Table of Debye temperature, volume per atom and density, crystals of three elements

Here are Debye temperature, volume per atom and density of 14 crystals of three elements. Every number comes from a MACE-MPA-0 calculation in MACE 0.3.16.

| crystal | elastic Debye temperature (K) | volume per atom (Å³) | density (g/cm³) |
|---|---|---|---|
| FeCoB (Ima2) | 697 | 8.8 | 7.9 |
| Ti3NbC4 (R-3m) | 889 | 10.5 | 5.6 |
| TaVO4 (P2_1) | 491 | 10.7 | 7.7 |
| MnAlFe2 (Heusler) | 520 | 11.6 | 6.9 |
| ScGa2N3 (Cm) | 500 | 12.5 | 5.0 |
| Co2RhRu (P2/m) | 330 | 13.1 | 10.2 |
| CoCu3Pt2 (P3m1) | 325 | 13.4 | 13.2 |
| Al2Os6C (P4/mmm) | 291 | 13.6 | 16.3 |
| AlRu2W (Heusler) | 367 | 14.2 | 12.0 |
| Ti4Al3Si5 (Cm) | 640 | 14.8 | 3.9 |
| YbZrSi2 (Amm2) | 364 | 19.6 | 6.8 |
| CdSnAs2 (R-3m) | 221 | 23.2 | 6.8 |
| TlAgTe (Pnma) | 109 | 29.4 | 8.3 |
| Sr4TeS3 (Pm-3m) | 286 | 30.6 | 3.9 |

The Debye temperature of Ti3NbC4 is the highest in the set (889 K), and that of TlAgTe is the lowest (109 K). As Debye temperature goes up, volume per atom mostly goes down: entries with a higher Debye temperature usually show a smaller volume per atom. Ti4Al3Si5 goes against this: its Debye temperature is higher than that of Co2RhRu (640 K against 330 K), yet its volume per atom is larger (14.8 Å³ against 13.1 Å³). The Debye temperature of Al2Os6C (291 K) is close to that of Sr4TeS3 (286 K). Their volume per atom values, 13.6 Å³ and 30.6 Å³, are not.